### Computed mean nearest-neighbour distance and density for crystals of space group R-3m

Using PBE as implemented in Quantum ESPRESSO, we computed the mean nearest-neighbour distance and density of 14 crystals of space group R-3m. The table below summarizes these values. The mean atomic mass in the table is not a calculated result, but follows directly from the chemical formula.

| crystal | mean atomic mass (u) | mean nearest-neighbour distance (Å) | density (g/cm³) |
|---|---|---|---|
| CrAuO2 | 70 | 2.0322 | 9.5 |
| LiTiS2 | 30 | 2.5038 | 3.1 |
| Bi | 209 | 3.1116 | 9.4 |
| ZrTaC2 | 74 | 2.2710 | 10.2 |
| Y3Sc2N5 | 43 | 2.3599 | 5.3 |
| K3Au3Sb2 | 119 | 3.0664 | 6.3 |
| CdAg | 110 | 2.9236 | 9.5 |
| BeAg4O6 | 49 | 1.9796 | 5.5 |
| HgSbS2 | 97 | 2.8365 | 6.7 |
| In4SiGe3O14 | 42 | 1.9366 | 6.6 |
| NaScO2 | 25 | 2.2233 | 3.5 |
| Pb7Se3S4 | 130 | 3.0344 | 7.6 |
| Cs2IBr | 118 | 3.7695 | 3.6 |
| In3NO3 | 58 | 2.1441 | 6.8 |

In general, the mean nearest-neighbour distance is larger where the mean atomic mass is higher, although the trend is not strict. The trend does not hold for CrAuO2 and LiTiS2. Although the mean atomic mass of CrAuO2, 70 u, is higher than that of LiTiS2, 30 u, its mean nearest-neighbour distance is smaller, at 2.0322 Å against 2.5038 Å. Another case that runs against the trend involves BeAg4O6 and NaScO2. Although the mean atomic mass of BeAg4O6 is higher (49 u versus 25 u), its mean nearest-neighbour distance (1.9796 Å) is smaller than that of NaScO2 (2.2233 Å). Of all the entries, Cs2IBr reaches the largest mean nearest-neighbour distance, 3.7695 Å, whereas In4SiGe3O14 shows the smallest, 1.9366 Å.